## Net spin moment per atom, density, degree of spin polarisation near the Fermi level and formation energy in a set of crystals that contain iron

What follows is a table of 9 crystals that contain iron with their net spin moment per atom, density, degree of spin polarisation near the Fermi level and formation energy. None of the values is measured. All were calculated at the PBEsol level using GPAW.

| crystal | net moment per atom (μB) | density (g/cm³) | degree of spin polarisation (%) | formation energy (eV/atom) |
|---|---|---|---|---|
| MgFeO3 (R-3) | 0.40 | 4.49 | 100 | −1.84 |
| LaFeGe (P-62m) | 0.81 | 7.14 | 29 | −0.33 |
| Zn4Fe3 (C2/m) | 0.92 | 8.28 | 34 | 0.05 |
| Fe3Ag3Se4 (Cm) | 0.99 | 6.99 | 45 | 0.09 |
| MgFeO2 (R-3m) | 1.00 | 4.92 | 100 | −1.80 |
| Mn3Ga2Fe3 (C2/m) | 1.24 | 8.45 | 2 | −0.05 |
| Fe2Co3Pt3 (P-4m2) | 1.48 | 14.34 | 45 | −0.11 |
| FeCo2Pd (P2/m) | 1.61 | 9.76 | 67 | 0.07 |
| MnFe2NiPt2 (P4/mmm) | 1.75 | 13.15 | 35 | −0.10 |

If we compare the net spin moment per atom with the density, we find that the two rise together for the most part. The tendency does not always hold. For MgFeO2 the net spin moment per atom is 1.00 μB, for LaFeGe it is 0.81 μB. The density of MgFeO2 is 4.92 g/cm³, which is lower than the 7.14 g/cm³ of LaFeGe. The highest density in the table belongs to Fe2Co3Pt3, at 14.34 g/cm³, and the lowest to MgFeO3, at 4.49 g/cm³.